**A table of formation energy, density and volume per atom for crystals that contain platinum**

Using UPET with PET-OMat-S, we calculated the formation energy, density and volume per atom of 8 crystals that contain platinum. The results are tabulated here. The formula alone determines the mean atomic mass listed in the table.

| crystal | structure | formation energy (eV/atom) | density (g/cm³) | volume per atom (Å³) | mean atomic mass (u) |
|---|---|---|---|---|---|
| ZrPtGe2 | Pmc2_1 | −0.51 | 9.8 | 18.347 | 108 |
| Ni3PtSi2Ge2 | Pm | −0.42 | 8.6 | 13.746 | 72 |
| Al3Pt | R-3m | −0.41 | 7.2 | 15.998 | 69 |
| MnFe2Pd7Pt2 | Pmm2 | −0.18 | 12.1 | 14.835 | 108 |
| FeCoPt2 | Pmmm | −0.17 | 16.0 | 13.105 | 126 |
| CoNiPt2 | Cmmm | −0.09 | 15.8 | 13.372 | 127 |
| PtGe2 | P6/mmm | 0.19 | 10.8 | 17.386 | 113 |
| Pt4C | Pm-3m | 0.44 | 18.3 | 14.406 | 158 |

A higher mean atomic mass mostly goes with a higher density, though not in every case. An exception is CoNiPt2, whose mean atomic mass of 127 u exceeds that of FeCoPt2 (126 u), yet whose density (15.8 g/cm³) is lower than that of FeCoPt2 (16.0 g/cm³). Densities range from 7.2 g/cm³ for Al3Pt to 18.3 g/cm³ for Pt4C.